### Crystals that contain aluminium and their computed volume per atom and minimum optical phonon frequency

The volume per atom and minimum optical phonon frequency shown in the table for 10 crystals that contain aluminium are not measured but computed, using MACE-MPA-0 as implemented in MACE 0.3.16. Unlike the other columns, the mean atomic mass is not computed from the calculations. It is fixed by the formula alone.

| crystal | structure | volume per atom (Å³) | mean atomic mass (u) | min. optical phonon at Γ (cm⁻¹) |
|---|---|---|---|---|
| Al4Te2SeS | Pm | 29.128 | 59 | 33.14 |
| VAlC2 | P3m1 | 11.092 | 25 | 117.55 |
| AlCoCu | Pmmm | 14.770 | 50 | -106.60 |
| TiNbAl2 | Cmmm | 16.471 | 49 | 118.79 |
| ScAlIn2N4 | I-4m2 | 11.594 | 45 | -213.98 |
| MgHfAl2O6 | R3 | 9.994 | 35 | 182.91 |
| YAl3Ga2N6 | Cm | 12.049 | 33 | 139.40 |
| Al2FeRuO6 | R3 | 9.818 | 31 | 155.33 |
| Al3B3Bi2SbAs3 | Cm | 21.838 | 73 | 70.56 |
| Mn3Al5Cu3Hg | P4mm | 13.744 | 58 | 43.58 |

On the whole, the mean atomic mass and the volume per atom rise together: where the mean atomic mass is higher, the volume per atom is mostly larger too, with some exceptions. A counterexample is provided by Mn3Al5Cu3Hg, whose mean atomic mass of 58 u is higher than the 49 u of TiNbAl2, while its volume per atom (13.744 Å³) is nevertheless smaller than the 16.471 Å³ of TiNbAl2. Al4Te2SeS stands out with a volume per atom of 29.128 Å³, the largest in the table, while the volume per atom of Al2FeRuO6, at 9.818 Å³, is the smallest.

In reading the phonon frequencies below, keep in mind that a negative value is the usual way of writing an imaginary one, which means that the structure cannot be stable in this form.